**Computed band gap, ionisation energy and electron affinity for sheets that contain oxygen**

We calculated the band gap, ionisation energy and electron affinity of 15 sheets that contain oxygen with r2SCAN+rVV10, running the calculations in VASP 6.6.1. The table gathers the results. The structures used here were relaxed beforehand with rev-vdW-DF2, another method.

| crystal | form | band gap (eV) | ionisation energy (eV) | electron affinity (eV) |
|---|---|---|---|---|
| PbC2O4 | 2 layers | 3.23 | 5.957 | 2.7 |
| MoO3 | 3 layers | 2.00 | 8.858 | 6.9 |
| PbO | 4 layers | 2.14 | 4.798 | 2.7 |
| SnPbO2 | single layer | 2.91 | 4.902 | 2.0 |
| CrClO | single layer | 1.51 | 6.443 | 4.9 |
| Tl2O | single layer | 1.26 | 5.045 | 3.8 |
| SnSO4 | 2 layers | 4.23 | 8.390 | 4.2 |
| NiH2O2 | 3 layers | 2.01 | 2.903 | 0.9 |
| HfSnO3 | 2 layers | 2.83 | 5.294 | 2.5 |
| GePbO2 | single layer | 2.70 | 4.876 | 2.2 |
| Sn2PbO3 | 2 layers | 1.65 | 4.675 | 3.0 |
| VClO | single layer | 0.17 | 5.610 | 5.4 |
| SnO | single layer | 3.35 | 5.755 | 2.4 |
| NiPtO4 | 2 layers | 0.64 | 7.702 | 7.1 |
| CrBrO | 2 layers | 1.20 | 5.975 | 4.8 |

There is a tendency here, though not a strict law. A higher ionisation energy generally goes with a larger electron affinity. SnO and Sn2PbO3 run against this tendency. SnO has the higher ionisation energy of the two (5.755 eV and 4.675 eV), while its electron affinity is smaller (2.4 eV and 3.0 eV). We can also point to SnSO4 and VClO as an exception. The values of ionisation energy are 8.390 eV and 5.610 eV, so SnSO4 has the higher ionisation energy. Its electron affinity, though, is smaller than that of VClO, with 4.2 eV against 5.4 eV.